The table lists the minimum optical phonon frequency, volume per atom and electronic permittivity of 11 crystals of three elements, as calculated with PBEsol in VASP. The column of mean atomic mass requires no calculation, as it is determined by the formula.

```
crystal   structure  min. optical phonon at Γ (cm⁻¹)  volume per atom (Å³)  mean atomic mass (u)  electronic relative permittivity
Rb4SnS4       P-43m                               34                  33.0                 65.42                              3.68
Cs2TiCl6      Fm-3m                               49                  29.3                 58.49                              3.33
Mg4CdS5       I-4m2                               53                  23.0                 36.99                              4.47
CaMgC4         Cmmm                             -141                  14.8                 18.74                              3.99
AlTlF4       P4/mmm                               10                  14.0                 51.23                              2.83
ZrZnO3          R3c                               90                  11.6                 40.92                              5.04
LiNbO3          R3c                              149                  10.5                 29.57                              5.48
TiGeO4       P2_1/c                               50                   9.9                 30.75                              6.22
Li3SbO4      I4/mmm                             -136                   9.2                 25.82                              4.09
HfSi5N8       F-43m                              195                   9.1                 30.78                              6.20
BC2N         P222_1                              687                   5.8                 12.21                              5.67
```

- The highest electronic permittivity in the table belongs to TiGeO4, at 6.22, and the lowest to AlTlF4, at 2.83.
- On the whole, a larger volume per atom goes together with a lower electronic permittivity in this table.
- The tendency does not hold for every pair. For Rb4SnS4, the volume per atom is larger than for AlTlF4 (33.0 Å³ and 14.0 Å³), but the electronic permittivity is higher (3.68 and 2.83).
- For Li3SbO4 and HfSi5N8, the volume per atom is nearly equal (9.2 Å³ and 9.1 Å³), while the electronic permittivity differs markedly (4.09 and 6.20).

A remark on the table: any negative phonon frequency represents an imaginary one. The structure in question is therefore not stable as given.